We calculate minimum direct gaps for 14 crystals of space group Cmc2_1 with GLLB-SC, using GPAW, and list them below. The geometries are those relaxed beforehand with PBEsol. Mean atomic masses come from the chemical formulas, not from the calculations.

| crystal | mean atomic mass (u) | minimum direct gap (eV) |
|---|---|---|
| Na2SiO3 | 20.34 | 8.22 |
| Ti2N2O | 27.95 | 3.89 |
| Si2P2S | 30.04 | 2.38 |
| Li2SnO3 | 30.10 | 4.55 |
| YAl2N3 | 30.82 | 4.69 |
| Al2InN3 | 35.13 | 3.84 |
| Y3GaO6 | 43.24 | 6.69 |
| Mg3Se2S | 43.82 | 5.35 |
| RbKS3 | 44.15 | 2.89 |
| Rb2S3 | 53.42 | 2.88 |
| K2Se3 | 63.02 | 1.65 |
| BaCa2As2 | 73.47 | 2.04 |
| Rb2Se3 | 81.57 | 1.73 |
| Cs2Se3 | 100.55 | 1.82 |

At the top in minimum direct gap stands Na2SiO3 with 8.22 eV, at the bottom K2Se3 with 1.65 eV. A higher mean atomic mass mostly comes with a smaller minimum direct gap.

Exceptions exist, among them Mg3Se2S and Si2P2S. The mean atomic mass of Mg3Se2S is higher (43.82 u versus 30.04 u), while its minimum direct gap is larger (5.35 eV versus 2.38 eV). Y3GaO6 and Ti2N2O likewise go against the tendency. The mean atomic mass of Y3GaO6 is higher (43.24 u against 27.95 u), while its minimum direct gap is larger (6.69 eV against 3.89 eV for Ti2N2O). Crystals that contain oxygen (4 in the table) average 5.84 eV in minimum direct gap, against 2.93 eV for the others. Down one group, the minimum direct gap rises at each step: K2Se3 1.65 eV, Rb2Se3 1.73 eV, Cs2Se3 1.82 eV.